### Crystals with the fluorite structure: density, maximum zone-centre phonon frequency without LO shift, minimum optical phonon frequency and lattice parameter a

This entry collects 10 crystals with the fluorite structure. For each one, the density, maximum zone-centre phonon frequency without LO shift, minimum optical phonon frequency and lattice parameter a were calculated with CHGNet 0.3.0, and the runs were done in the chgnet package.

```
crystal  density (g/cm³)  max. phonon at Γ, no LO shift (cm⁻¹)  min. optical phonon at Γ (cm⁻¹)  a (Å)
TiCl2                3.3                                228.31                          -172.58  6.191
TiH2                 3.8                                748.99                           599.08  4.418
TiF2                 4.1                                222.67                           203.82  5.190
VH2                  4.8                                943.76                           861.04  4.194
NiSi2                4.9                                 56.12                          -172.12  5.396
CoSi2                5.0                                177.43                            56.72  5.363
ZrH2                 5.5                                901.56                           810.16  4.822
RuSi2                5.5                                126.30                           -86.03  5.739
LuH2                 9.2                                788.64                           509.59  5.028
TaH2                12.9                                998.68                           943.30  4.546
```

The minimum optical phonon frequency mostly runs against the lattice parameter a. Crystals whose lattice parameter a is larger generally show a lower minimum optical phonon frequency. ZrH2 runs against this trend. Its lattice parameter a is larger than that of TiH2 (4.822 Å against 4.418 Å), yet its minimum optical phonon frequency is higher (810.16 cm⁻¹ against 599.08 cm⁻¹). Among these crystals, 5 contain hydrogen. Their mean lattice parameter a is 4.602 Å, while the rest have a mean lattice parameter a of 5.576 Å.

In the phonon table, a negative frequency stands for an imaginary one. An imaginary frequency means the structure is not stable in this form.